This exercise uses calculated data for 11 films that contain cadmium. The table gives electron affinity and ionisation energy, obtained with PBE in VASP 6.6.1. All crystal structures had been optimized with PBEsol before the calculations.

```
crystal,crystal structure,film,electron affinity (eV),ionisation energy (eV)
CdSnO3(001),C2/m,14.1 Å,5.974,6.9
CdO(001),rock salt,4.7 Å,4.898,4.9
CdGeP2(110),I-42d,6.1 Å,4.805,5.4
HgCdSe2(11-20),P3m1,8.7 Å,4.456,5.6
CdSnSb2(11-20),R3m,9.3 Å,4.434,4.5
HgCdTe2(11-20),–,"9 Å, Te at the surface",4.072,5.0
CdTe(110),zinc blende,13.8 Å,3.918,5.2
Cd5TeSeS3(11-20),R3m,4.2 Å,3.680,5.7
Cd2TeSe(11-20),R3m,4.5 Å,3.536,5.5
Mg2CdO3(110),I4/mmm,6.7 Å,3.111,4.6
Na2CdCl4(010),Pbam,11.8 Å,3.105,7.1
```

- The largest electron affinity in the table belongs to CdSnO3(001), at 5.974 eV. The smallest belongs to Na2CdCl4(010), at 3.105 eV.
- We look for a trend between the electron affinity and the ionisation energy. This table shows none.
- For Mg2CdO3(110) and Na2CdCl4(010), the electron affinity is almost the same, at 3.111 eV and 3.105 eV. The ionisation energy is clearly different. It is 4.6 eV for Mg2CdO3(110) and 7.1 eV for Na2CdCl4(010).